### Table of gap between filled and empty levels, maximum shift of a host atom and defect formation energy for point defects in crystals that contain aluminium

The table gives calculated values for 7 point defects in crystals that contain aluminium. It shows the gap between filled and empty levels, maximum shift of a host atom and defect formation energy. We used r2SCAN+D3(BJ) in VASP 6.6.1 for all of them.

```
crystal    crystal structure                                      defect  gap between filled and empty levels (eV)  max. shift of a host atom (Å)  defect formation energy (eV)
ScAlCl6                   R3         Al-on-Sc antisite, cell of 32 atoms                                       4.2                            0.2                           2.6
AlPSe4                  I222          Se-on-P antisite, cell of 36 atoms                                       0.3                            0.3                           2.4
Al2PN                    R3m  Al vacancy (4-fold site), cell of 51 atoms                                       0.0                            0.6                           2.1
AlSe                    C2/m                Al vacancy, cell of 35 atoms                                       0.0                            1.0                           1.2
Al2Te3                    R3  Te vacancy (site 1 of 4), cell of 29 atoms                                       1.0                            0.7                           0.9
Al4Se3S                   Cm            S interstitial, cell of 33 atoms                                       1.6                            2.9                          −1.2
Al2CdSnO6              P-3m1           Li interstitial, cell of 31 atoms                                       0.0                            2.2                          −2.4
```

- The highest defect formation energy belongs to the Al-on-Sc antisite in ScAlCl6, with 2.6 eV. The lowest defect formation energy belongs to the Li interstitial in Al2CdSnO6, with −2.4 eV.
- Crystals with a larger maximum shift of a host atom mostly have a lower defect formation energy. This is a trend, not a strict rule.
- An exception is the Al vacancy in AlSe. Its maximum shift of a host atom is larger than that of the Te vacancy in Al2Te3, at 1.0 Å against 0.7 Å. Its defect formation energy is higher, though, at 1.2 eV against 0.9 eV.

The defects carry no charge. Their energies count atoms as exchanged with the pure elements.